### Table of electron affinity, band gap, ionisation energy and mean nearest-neighbour distance: films that contain gallium

This table holds the electron affinity, band gap, ionisation energy and mean nearest-neighbour distance of 10 films that contain gallium. All values were computed in VASP 6.6.1 at the r2SCAN level.

| crystal | crystal structure | film | electron affinity (eV) | band gap (eV) | ionisation energy (eV) | mean nearest-neighbour distance (Å) |
|---|---|---|---|---|---|---|
| GaSiO3(11-20) | P-31m | 7.0 Å | 3.8 | 3.83 | 7.6 | 1.75 |
| Ga3AlN4(010) | Cm | 7.9 Å | 3.6 | 2.32 | 5.9 | 1.87 |
| AlGa4P5(11-20) | R3m | 3.8 Å | 3.7 | 2.26 | 5.9 | 2.28 |
| GaP(11-20) | wurtzite | 5.7 Å | 4.5 | 1.38 | 5.9 | 2.32 |
| AlGaAsN(11-20) | R3m | 3.6 Å | 3.3 | 2.54 | 5.9 | 1.96 |
| GaAs(110) | zinc blende | 4.0 Å | 3.6 | 1.88 | 5.5 | 2.39 |
| Ga2InAsP2(010) | Cm | 8.0 Å | 3.9 | 1.51 | 5.4 | 2.39 |
| Ga2BAs3(11-20) | P3m1 | 5.8 Å | 5.0 | 0.28 | 5.2 | 2.25 |
| AlGa4Sb5(100) | Imm2 | 8.7 Å | 3.9 | 0.88 | 4.8 | 2.65 |
| GaIn2SbAs2(010) | Imm2 | 12.9 Å | 3.9 | 0.83 | 4.7 | 2.56 |

In most cases a crystal whose mean nearest-neighbour distance is larger than another's has an ionisation energy that is lower. One case against the tendency: GaP(11-20) has a mean nearest-neighbour distance of 2.32 Å and Ga2BAs3(11-20) one of 2.25 Å, but the ionisation energy of GaP(11-20) (5.9 eV) is higher than that of Ga2BAs3(11-20) (5.2 eV). The largest mean nearest-neighbour distance in the set belongs to AlGa4Sb5(100) at 2.65 Å, the smallest to GaSiO3(11-20) at 1.75 Å.